### Calculated maximum atomic spin moment and maximum gap near the Fermi level of point defects in crystals that contain lanthanum

Using SIESTA at the PBE level, the maximum atomic spin moment and maximum gap near the Fermi level were worked out for 6 point defects in crystals that contain lanthanum, as the table shows. The structures used here had first been relaxed with r2SCAN.

| crystal | crystal structure | defect | max. spin moment of an atom (μB) | max. gap near the Fermi level (eV) |
|---|---|---|---|---|
| LaLuF6 | P2/m | Hf-doped, cell of 32 atoms | 0.690 | 6.36 |
| LaYO3 | P3m1 | Y vacancy, cell of 29 atoms | 0.575 | 3.72 |
| Ba2LaTaO6 | R-3 | Ba vacancy, cell of 29 atoms | 0.284 | 3.64 |
| LaCl3 | P6_3/m | Cl vacancy, cell of 23 atoms | 0.289 | 3.59 |
| LaYH6O6 | P-6 | Li interstitial, cell of 29 atoms | 0.115 | 2.91 |
| LaScSi2O7 | C2 | Si vacancy, cell of 32 atoms | 0.936 | 2.62 |

The maximum gap near the Fermi level ranged from 2.62 eV for the Si vacancy in LaScSi2O7 to 6.36 eV for Hf-doped LaLuF6. There was no obvious pattern connecting the maximum gap near the Fermi level to the maximum atomic spin moment in this set.